The table lists the calculated net spin moment per atom and band gap on the k-point mesh of 9 crystals that contain arsenic, obtained with r2SCAN in VASP. Structural relaxation was carried out beforehand with PBE+U. Zero stands for any gap under 0.1 eV.

| crystal | structure | net moment per atom (μB) | gap on the k-point mesh (eV) |
|---|---|---|---|
| Li2FeAs2O7 | P-1 | 0.33 | 0.67 |
| K3FeAs2O8 | C2/c | 0.36 | 1.72 |
| Mg3NiAs2O9 | C2/m | 0.00 | 2.67 |
| V2CdAs2O10 | Fdd2 | 0.13 | 0.86 |
| CoAgAsO4 | P2_1/c | 0.00 | 0.84 |
| Mn3AsF12 | Im-3m | 0.88 | 0.00 |
| Rb2NiAs2O7 | P2_12_12 | 0.17 | 1.96 |
| Mn2CuAs2O8 | P2_1/c | 0.69 | 0.62 |
| Co2SbAsO6 | Cmcm | 0.00 | 1.94 |

In general, the net spin moment per atom is smaller for crystals whose band gap on the k-point mesh is larger. Rb2NiAs2O7 runs against this tendency: its band gap on the k-point mesh is larger than that of CoAgAsO4 (1.96 eV vs. 0.84 eV), but its net spin moment per atom is larger (0.17 μB vs. 0.00 μB).